# Calculated band gap, mean nearest-neighbour distance, Young's modulus and density of crystals of space group P-1 that contain oxygen

This table collects calculated band gap, mean nearest-neighbour distance, Young's modulus and density for 9 crystals of space group P-1 that contain oxygen. All values come from rVV10 calculations carried out in the unnamed code.

\begin{tabular}{lrrrr}
\hline
crystal & band gap (eV) & mean nearest-neighbour distance (Å) & Young's modulus (GPa) & density (g/cm³) \\
\hline
TeH2C10O2F4 & 2.3 & 1.341 & 14.03 & 2.573 \\
PH2C8OF3 & 1.4 & 1.320 & 16.64 & 1.899 \\
PH13C16O2 & 1.1 & 1.195 & 15.06 & 1.477 \\
H13C16NO2 & 0.8 & 1.181 & 13.65 & 1.510 \\
PdPtSe4O10 & 0.7 & 1.788 & 45.67 & 5.436 \\
PdPtTe4O10 & 0.5 & 1.958 & 69.06 & 6.612 \\
NiCuH4O4 & 0.3 & 1.188 & 72.53 & 3.889 \\
VCuH4O4 & 0.3 & 1.178 & 32.40 & 3.146 \\
Te2H3C4NO & 0.0 & 1.379 & 18.65 & 3.477 \\
\hline
\end{tabular}

On the whole, the Young's modulus is higher where the density is higher. Compared with PH2C8OF3, TeH2C10O2F4 has the higher density (2.573 g/cm³ against 1.899 g/cm³) and yet the lower Young's modulus (14.03 GPa against 16.64 GPa). The density ranges from 1.477 g/cm³ for PH13C16O2 to 6.612 g/cm³ for PdPtTe4O10.